Crystals of space group Immm: formation energy and maximum atomic spin moment

The 9 crystals of space group Immm in the table come with their formation energy and maximum atomic spin moment. These are PBE+U results from VASP. Note on the mass column: these values come from the formulas, not from the calculations.

```
crystal       mean atomic mass (u)  formation energy (eV/atom)  max. spin moment of an atom (μB)
Sr2Ni3O5                        43                      −1.837                              1.74
Li2La2Cr3O10                    36                      −2.642                              2.09
Ba3Co2O5                        61                      −2.242                              2.54
SrCa2Co2O5                      37                      −2.383                              2.55
Ba2Fe2CuO5                      53                      −1.973                              3.66
Eu2LuRh3Si8                     72                      −0.522                              6.67
Gd3Zn4Ge4                       93                      −0.475                              6.97
GdAl6Fe6                        50                      −0.371                              7.00
GdFe10Si2                       59                      −0.235                              7.04
```

The maximum atomic spin moment ranges from 1.74 μB for Sr2Ni3O5 to 7.04 μB for GdFe10Si2. On the whole, the maximum atomic spin moment is larger in crystals whose formation energy is higher. The tendency does not hold for Sr2Ni3O5 compared with SrCa2Co2O5. Sr2Ni3O5 has the higher formation energy, −1.837 eV/atom against −2.383 eV/atom. Its maximum atomic spin moment of 1.74 μB is still smaller than the 2.55 μB of SrCa2Co2O5. Among the entries, 5 contain oxygen. Their maximum atomic spin moment averages 2.52 μB, while the other crystals average 6.92 μB.